Computed work function, surface energy and mean nearest-neighbour distance for films that contain titanium

The table gives the work function, surface energy and mean nearest-neighbour distance calculated for 12 films that contain titanium. The calculations were performed with VASP at the r2SCAN level.

```
crystal	crystal structure	film	work function (eV)	surface energy (J/m²)	mean nearest-neighbour distance (Å)
TiPtGe2(010)	Pmc2_1	19.3 Å	4.841	1.41	2.5349
TiTaSi2(11-20)	R-3m	5.4 Å	4.523	1.99	2.4932
HfTiSi2(010)	P2_1/m	7.4 Å	3.750	1.95	2.4889
TiNi3(111)	Cu3Au type	8.2 Å	4.961	2.37	2.4614
TiSi2(001)	Cmcm	3.6 Å	4.393	1.78	2.4346
TiNiGe(010)	Pnma	7.5 Å	4.461	2.35	2.3796
TiCoSiGe(100)	Pmn2_1	7.6 Å	4.543	1.49	2.3693
ZrTiNbN3(010)	Imm2	8.8 Å	2.589	1.49	2.1462
ZrTi2N3(001)	Immm	13.8 Å	3.192	3.02	2.1096
Ti3CN2(001)	I4/mmm	6.4 Å	2.871	1.35	2.0821
HfTi4N5(010)	Immm	4.3 Å	2.638	1.58	2.0785
TiMoN2(10-10)	P-3m1	7.4 Å	4.285	2.18	2.0718
```

Among the crystals considered, TiNi3(111) has the largest work function, at 4.961 eV, while the smallest work function, 2.589 eV, is obtained for ZrTiNbN3(010). A larger work function is generally accompanied by a larger mean nearest-neighbour distance, although the trend is not strict. An exception is found for TiCoSiGe(100) and HfTiSi2(010). The work function of TiCoSiGe(100) is larger (4.543 eV against 3.750 eV), yet its mean nearest-neighbour distance is smaller (2.3693 Å against 2.4889 Å). For the 5 crystals that contain nitrogen, the work function averages 3.115 eV, against 4.496 eV for all other entries.